This table gives the transverse speed of sound, shear modulus, Poisson's ratio and lattice parameter a of 17 crystals of space group Im-3m that contain ruthenium. All values were calculated with PET-OMAD-S using UPET.

| crystal | transverse speed of sound (km/s) | shear modulus (GPa) | Poisson's ratio | a (Å) |
|---|---|---|---|---|
| Sc4Cu3Ru | 2.74 | 45.2 | 0.313 | 6.3912 |
| Sc4CuRu3 | 2.73 | 53.1 | 0.318 | 6.3455 |
| Sc3TiRu4 | 2.71 | 58.3 | 0.333 | 6.2595 |
| Sc3ZrRu4 | 2.69 | 59.2 | 0.326 | 6.3540 |
| Ti4Be3Ru | 3.45 | 60.7 | 0.316 | 5.9268 |
| ScZr3Ru4 | 2.97 | 79.9 | 0.301 | 6.4221 |
| Ti4BeRu3 | 3.36 | 85.3 | 0.297 | 6.0513 |
| ScTi3Ru4 | 3.25 | 90.1 | 0.295 | 6.1395 |
| AlRu4Ge3 | 3.01 | 92.1 | 0.312 | 5.9683 |
| Al4Ru3Os | 3.29 | 102.1 | 0.293 | 5.9583 |
| Al3Ru4Ge | 3.44 | 104.2 | 0.288 | 5.9449 |
| Al3Ru4Si | 3.66 | 111.0 | 0.283 | 5.9009 |
| AlRu4Si3 | 3.63 | 113.6 | 0.293 | 5.8327 |
| Ru3OsSi4 | 3.41 | 117.7 | 0.302 | 5.8322 |
| Al4Co3Ru | 4.22 | 120.9 | 0.233 | 5.7332 |
| TiRu4Si3 | 3.80 | 127.1 | 0.282 | 5.8689 |
| RuOs3Si4 | 3.15 | 128.5 | 0.298 | 5.8579 |

ScZr3Ru4 has the largest lattice parameter a in the table, at 6.4221 Å, while the smallest lattice parameter a, 5.7332 Å, belongs to Al4Co3Ru. As a rule, though with some exceptions, I find a lower shear modulus for crystals whose lattice parameter a is larger. The tendency does not hold for ScZr3Ru4 and Sc4CuRu3. The lattice parameter a of ScZr3Ru4 is larger (6.4221 Å, against 6.3455 Å for Sc4CuRu3). Its shear modulus is higher (79.9 GPa, against 53.1 GPa). The comparison of ScTi3Ru4 with Ti4Be3Ru gives another exception. The lattice parameter a of ScTi3Ru4, 6.1395 Å, is larger than the 5.9268 Å of Ti4Be3Ru, whereas the shear modulus of ScTi3Ru4, 90.1 GPa, is higher than the 60.7 GPa of Ti4Be3Ru. For Ti4Be3Ru and Al3Ru4Ge I obtain nearly equal lattice parameters a (5.9268 Å and 5.9449 Å) but distinctly different shear moduli, namely 60.7 GPa and 104.2 GPa. Averaged over the 6 crystals that contain scandium, the lattice parameter a is 6.3186 Å. For the remaining crystals, the mean is 5.8978 Å.